For 9 lanthanum vacancies, outward shift of the neighbours and maximum shift of a host atom were calculated with SevenNet-l3i5 in SevenNet 0.13.0 and are tabulated below.

| crystal | crystal structure | defect | mean outward shift of neighbours (Å) | max. shift of a host atom (Å) |
|---|---|---|---|---|
| LaGa3Pd2 | P6/mmm | La vacancy, cell of 35 atoms | -0.03 | 0.1 |
| La3Al11 | Immm | La vacancy (site 2 of 2), cell of 27 atoms | -0.04 | 0.1 |
| LaBr3 | P6_3/m | La vacancy, cell of 23 atoms | 0.12 | 0.2 |
| LaMg2Te3F | P-6m2 | La vacancy, +1.6% biaxial strain in the (0001) plane, cell of 27 atoms | 0.44 | 0.4 |
| Ba2LaNbO6 | I4/m | La vacancy, cell of 39 atoms | 0.03 | 0.6 |
| La2CuO4 | Cmce | La vacancy, cell of 27 atoms | 0.27 | 0.6 |
| La5YO9 | Cm | La vacancy (site 1 of 5), cell of 44 atoms | 0.32 | 1.0 |
| La2O3 | P-3m1 | La vacancy, cell of 29 atoms | 0.39 | 1.1 |
| La3YO6 | P3m1 | La vacancy (site 1 of 3), cell of 39 atoms | 0.40 | 1.3 |

A larger outward shift of the neighbours mostly goes with a larger maximum shift of a host atom. An exception: the La vacancy in LaMg2Te3F has the larger outward shift of the neighbours (0.44 Å against 0.32 Å for the La vacancy in La5YO9) but a smaller maximum shift of a host atom (0.4 Å against 1.0 Å). The outward shift of the neighbours spans from -0.04 Å for the La vacancy in La3Al11 to 0.44 Å for the La vacancy in LaMg2Te3F.